For 10 crystals that contain cadmium, we calculate the density and band gap with LDA, running the calculations in CP2K 2026.2, and collect the results in the table below. Unlike the other columns, the mean atomic mass needs no calculation beyond the formula itself.

| crystal | density (g/cm³) | band gap (eV) | mean atomic mass (u) |
|---|---|---|---|
| CdAg (CsCl type) | 10.33 | 0.00 | 110.14 |
| CdSnO3 (C2/m) | 6.91 | 0.47 | 55.82 |
| In2CdSnO6 (P-6m2) | 6.89 | 0.00 | 55.68 |
| MgCdTe2 (R-3m) | 6.16 | 0.00 | 97.98 |
| CdAs2 (I4_122) | 6.03 | 0.25 | 87.42 |
| MgZnCd2O4 (R3m) | 5.78 | 0.20 | 47.31 |
| Cd3SeS2 (I-4m2) | 5.23 | 0.65 | 80.05 |
| ZnCd5S6 (P31m) | 4.86 | 1.04 | 68.32 |
| La2CdS4 (spinel) | 4.45 | 0.73 | 74.07 |
| MgCdCl4 (P2/c) | 3.47 | 3.64 | 46.42 |

The highest density belongs to CdAg (10.33 g/cm³) and the lowest to MgCdCl4 (3.47 g/cm³). Crystals with a higher density mostly have a smaller band gap. With a density of 6.91 g/cm³, CdSnO3 outranks MgCdTe2 at 6.16 g/cm³. Its band gap, however, comes out larger: 0.47 eV for CdSnO3 against 0.00 eV for MgCdTe2. The 3 crystals that contain sulfur have a mean density of 4.85 g/cm³, while the others average 6.51 g/cm³.